### Computed estimated Vickers hardness and mean nearest-neighbour distance of crystals that contain boron

Here we turn to 8 crystals that contain boron. Their estimated Vickers hardness and mean nearest-neighbour distance, as listed in the table, come from calculations with PET-MAD-S 1.6 performed in UPET.

| crystal | structure | estimated Vickers hardness (GPa) | mean nearest-neighbour distance (Å) |
|---|---|---|---|
| AlGaB2N4 | P3m1 | 21 | 1.6487 |
| B5SbP4 | Imm2 | 21 | 1.9838 |
| Al2GaBN4 | Fmm2 | 19 | 1.7407 |
| GaB2P3 | Imm2 | 15 | 2.0349 |
| GaB2P3 | P3m1 | 15 | 2.0241 |
| Ga2BP3 | Cmc2_1 | 11 | 2.1067 |
| AlGaBP3 | Imm2 | 10 | 2.2003 |
| Al2Ga3In2BP8 | Pm | 7 | 2.2943 |

Broadly speaking, mean nearest-neighbour distance and estimated Vickers hardness move in opposite directions: the crystals whose mean nearest-neighbour distance is larger mostly show a lower estimated Vickers hardness. Counter to this trend, the mean nearest-neighbour distance of B5SbP4 (1.9838 Å) is larger than that of Al2GaBN4 (1.7407 Å), and yet the estimated Vickers hardness of B5SbP4 (21 GPa) is higher than that of Al2GaBN4 (19 GPa).